PBE+D3 calculations performed in CP2K 2026.2 provide the change in volume per atom and distance to the site's neighbours of the 10 point defects in crystals that contain germanium collected here.

```
crystal      crystal structure                                            defect  change in volume (%)  mean distance to neighbours (Å)
Ge3N4                    I-43d                         S-doped, cell of 28 atoms                   5.6                             2.26
Si3GeC2                  I-4m2                        Bi-doped, cell of 30 atoms                   5.4                             2.47
Si3Ge3N8                    R3                         S-doped, cell of 28 atoms                   5.1                             2.21
Ge                    P6_3/mmc  12.5% Ga, −3% biaxial strain in the (0001) plane                   0.9                             2.47
Ge2SnN4                   Imma                         C-doped, cell of 28 atoms                   0.9                             2.09
SiGe4Sn                   P3m1                        Al-doped, cell of 24 atoms                   0.3                             2.50
SrGePbO4            P2_12_12_1                         N-doped, cell of 28 atoms                   0.3                             1.86
GePb3C2                   P3m1                                             25% B                  -0.3                             2.39
Ba2Ge                     Pnma                                          12.5% Sr                  -1.8                             3.31
Si4Ge3Sn2C3               P3m1                        Ga-doped, cell of 36 atoms                  -2.1                             2.13
```

Ba2Ge with 12.5% Sr and N-doped SrGePbO4 mark the two ends of the distance to the site's neighbours range, at 3.31 Å and 1.86 Å respectively. A comparison of the change in volume per atom and distance to the site's neighbours columns reveals no consistent trend.